Calculated maximum atomic spin moments for crystals that contain silicon

The table below lists maximum atomic spin moments for 10 crystals that contain silicon, calculated with LDA in VASP. Before the calculations, each structure was relaxed with PBEsol. Unlike the other columns, mean atomic mass follows from the formula alone.

| crystal | mean atomic mass (u) | max. spin moment of an atom (μB) |
|---|---|---|
| Fe2SiGe (P-6m2) | 53.1 | 1.1 |
| Mn2Co2SiGe (P-6m2) | 54.7 | 2.1 |
| ZrFe6Si3Ge3 (P3m1) | 56.0 | 1.2 |
| ZrFe6Si6 (P6/mmm) | 45.8 | 1.0 |
| CoNiW2Si2 (R-3m) | 90.2 | 0.8 |
| HfMn3Fe3Si6 (P2) | 52.3 | 1.4 |
| Co2Si (Pnma) | 48.7 | 0.1 |
| ZrMnSi2 (Pmn2_1) | 50.6 | 1.0 |
| Fe2Si (P6_3/mmc) | 46.6 | 1.7 |
| MnCoSi (Pnma) | 47.3 | 2.4 |

The largest maximum atomic spin moment in the table belongs to MnCoSi at 2.4 μB, the smallest to Co2Si at 0.1 μB. Maximum atomic spin moment does not follow mean atomic mass in any clear way across this table. Averaged over the 4 crystals that contain manganese, maximum atomic spin moment is 1.7 μB. Over the other crystals it is 1.0 μB.